## Crystals that contain indium: transverse speed of sound, elastic constant C13 and minimum optical phonon frequency

Calculated transverse speed of sound, elastic constant C13 and minimum optical phonon frequency for 14 crystals that contain indium. Method: SevenNet-l3i5. Code: SevenNet.

| crystal | structure | transverse speed of sound (km/s) | C13 (GPa) | min. optical phonon at Γ (cm⁻¹) |
|---|---|---|---|---|
| ScAl2InO6 | R3 | 4.294 | 91.03 | 167.47 |
| Sc3In2N5 | I4/mmm | 4.267 | 125.07 | 104.00 |
| ScInO3 | R3c | 3.433 | 110.35 | 134.06 |
| InFeO3 | R3c | 3.144 | 113.42 | 123.27 |
| ScZn4InO7 | P6_3/mmc | 2.976 | 83.56 | 27.20 |
| AlInCu2O4 | P-3m1 | 2.900 | 102.55 | 54.41 |
| AlInS3 | P6_3/mmc | 2.737 | 50.47 | -26.53 |
| AlInFe2Co4 | P4/nmm | 2.667 | 178.33 | 75.29 |
| GaInCu2O4 | P-3m1 | 2.661 | 106.03 | 46.78 |
| NaInO | P4/mmm | 2.621 | -10.19 | 62.22 |
| Ga6InSb5P2 | R3m | 1.947 | 26.19 | 21.35 |
| AlInBiP | P3m1 | 1.880 | 31.15 | 47.96 |
| AlGa3In2Sb6 | P3m1 | 1.725 | 19.34 | 21.12 |
| Ga2InAs2N | P3m1 | 1.471 | 48.67 | 32.05 |

- Where the elastic constant C13 is higher, the transverse speed of sound is mostly higher as well.
- Not all pairs follow. For AlInFe2Co4, elastic constant C13 is 178.33 GPa and transverse speed of sound is 2.667 km/s. For ScAl2InO6, elastic constant C13 is 91.03 GPa and transverse speed of sound is 4.294 km/s. So the higher elastic constant C13 comes with the lower transverse speed of sound here.
- A further exception is Ga2InAs2N versus NaInO. Ga2InAs2N has elastic constant C13 48.67 GPa and transverse speed of sound 1.471 km/s. NaInO has elastic constant C13 -10.19 GPa and transverse speed of sound 2.621 km/s. The higher elastic constant C13 goes with the lower transverse speed of sound here too.
- Largest value of elastic constant C13 is for AlInFe2Co4 (178.33 GPa). Smallest is for NaInO (-10.19 GPa).

Negative values in the phonon table are imaginary frequencies. The structure is not stable in this form.